### Table of substitution energy, distance to the site's neighbours and change in volume per atom for point defects in crystals that contain silicon

We calculate the substitution energy, distance to the site's neighbours and change in volume per atom of 8 point defects in crystals that contain silicon with PET-MAD-S 1.6, using UPET, and collect the results in the table below.

| crystal | crystal structure | defect | substitution energy (eV) | mean distance to neighbours (Å) | change in volume (%) |
|---|---|---|---|---|---|
| Be4NiSi | F-43m | As-doped, cell of 48 atoms | 1.421 | 2.55 | 1.6 |
| Si2Ge | P3m1 | P-doped, cell of 54 atoms | 0.132 | 2.36 | -0.3 |
| Si7Ge | Pm | B-doped, cell of 32 atoms | 0.600 | 2.09 | -2.6 |
| Si3Ge2SnC2 | P3m1 | Ga-doped, cell of 32 atoms | -0.734 | 2.08 | -1.9 |
| Si2GeC | P3m1 | N-doped, cell of 32 atoms | 0.270 | 2.07 | 0.6 |
| SiGeO4 | Cmmm | In-doped, +1.6% biaxial strain in the (001) plane, cell of 24 atoms | 2.999 | 2.06 | 2.8 |
| Si4GeC3 | P-43m | N-doped, cell of 32 atoms | -0.427 | 1.98 | -0.4 |
| SiC | R-3m | As-doped, cell of 28 atoms | 1.335 | 1.96 | 0.4 |

Crystals with a larger change in volume per atom mostly have a higher substitution energy as well. Compare P-doped Si2Ge with B-doped Si7Ge: P-doped Si2Ge has the larger change in volume per atom, -0.3 % against -2.6 %, while its substitution energy of 0.132 eV is lower than the 0.600 eV of B-doped Si7Ge. Each defect is neutral, and its energy counts atoms exchanged with the pure elements.